Each row of the table corresponds to one of 8 point defects in crystals that contain aluminium and gives its change in volume per atom and distance to the site's neighbours. The values were calculated with PW91 using SIESTA.

```
crystal    crystal structure                                                              defect  change in volume (%)  mean distance to neighbours (Å)
AlGaO3                   R3c                                                            12.5% Si                 0.833                             1.85
AlGaSbAs                 R3m  Ge-doped, +2% biaxial strain in the (0001) plane, cell of 28 atoms                 0.560                             2.53
GaAlP2                Pmn2_1                     25% Cd, +1.5% biaxial strain in the (001) plane                 2.394                             2.55
AlIr               CsCl type                                                            12.5% Ge                 1.264                             2.63
LiAl                   Fd-3m                                                            3.12% Zn                -0.733                             2.68
Al4Ni3                  R-3m                                                            16.7% Au                 5.024                             2.79
Ti3Al2Ni3                 Pm                                                            16.7% Cu                 1.504                             2.81
AlIn5Sb6                  Cm                                                            6.67% Cd                -0.151                             2.83
```

There is no evident connection between the distance to the site's neighbours and the change in volume per atom of the crystals listed here. Al4Ni3 with 16.7% Au and Ti3Al2Ni3 with 16.7% Cu have nearly the same distance to the site's neighbours, 2.79 Å and 2.81 Å, but clearly different changes in volume per atom, 5.024 % and 1.504 %. For the 3 crystals that contain gallium, the mean distance to the site's neighbours comes to 2.31 Å, against 2.75 Å for the other entries. Of all entries, AlIn5Sb6 with 6.67% Cd has the largest distance to the site's neighbours, at 2.83 Å, while AlGaO3 with 12.5% Si has the smallest distance to the site's neighbours, at 1.85 Å.